Table of net spin moment per atom, density of states near the Fermi level and degree of spin polarisation near the Fermi level for crystals of four elements

We calculated the net spin moment per atom, density of states near the Fermi level and degree of spin polarisation near the Fermi level of 8 crystals of four elements with r2SCAN+rVV10, using VASP 6.6.1, and collected the results in the table below. For the structures, we relied on a prior relaxation with PBEsol.

```
crystal	structure	net moment per atom (μB)	DOS within 0.2 eV of the Fermi level (states/eV per atom)	degree of spin polarisation (%)
CoCu5AgPt	Pmm2	0.22	0.35	23.01
Ba2MnFeO6	P4/mmm	0.71	0.19	35.15
MnCoNi3Pd3	P-4m2	1.14	0.57	54.46
Fe2Co2Ni3Pd	Pmm2	1.50	0.57	54.50
AlFeCu3Pd3	P-4m2	0.47	0.52	55.51
FeCo2Ni4Pt	P-4m2	1.24	0.76	60.18
MnFeCo3Ni3	P-4m2	1.66	0.73	60.57
K2LiMnF6	Fm-3m	0.40	0.45	100.00
```

The net spin moment per atom and the density of states near the Fermi level mostly move together here. A crystal with a larger net spin moment per atom usually also has a higher density of states near the Fermi level. One exception is Ba2MnFeO6 compared with K2LiMnF6: Ba2MnFeO6 has the larger net spin moment per atom of the two (0.71 μB against 0.40 μB), yet its density of states near the Fermi level is lower (0.19 states/eV per atom against 0.45 states/eV per atom). The largest net spin moment per atom in the table belongs to MnFeCo3Ni3 (1.66 μB), and the smallest to CoCu5AgPt (0.22 μB). The mean net spin moment per atom is 1.39 μB for the group of 4 crystals that contain nickel, against 0.45 μB outside that group. These results do not tell us which of the crystals can be made. Some of them exist only on paper.